This table contains 9 crystals that contain gallium. Their maximum atomic spin moment and band gap on the k-point mesh were not taken from experiment but calculated with PBE+U in VASP. Zero stands for any gap under 0.1 eV. The column for the mean atomic mass is derived from the chemical formula of each crystal.

```
crystal       structure  max. spin moment of an atom (μB)  gap on the k-point mesh (eV)  mean atomic mass (u)
Gd6Al8Ga8Pd7      Fm-3m                               7.0                           0.0                  84.9
Eu3Ga4Ni4         I-43m                               6.7                           0.0                  88.1
GdMn6GaGe5         P6mm                               7.0                           0.0                  70.8
Mn4GaInO7      P6_3/mmc                               4.6                           0.1                  39.7
Y2Ga2Ni2O9         Pbam                               1.6                           0.2                  38.6
Li4Mn3GaO8           C2                               3.9                           0.4                  24.4
VGa2Ni3O8          R-3m                               1.8                           1.5                  35.3
Ca3CrGaO6          R-3c                               3.0                           2.7                  30.7
MnGaF5             Cmcm                               4.7                           3.5                  31.4
```

A tendency is seen for the mean atomic mass to be lower where the band gap on the k-point mesh is larger. An exception to this tendency is MnGaF5: its band gap on the k-point mesh is larger than that of Li4Mn3GaO8 (3.5 eV against 0.4 eV), yet its mean atomic mass is higher (31.4 u against 24.4 u).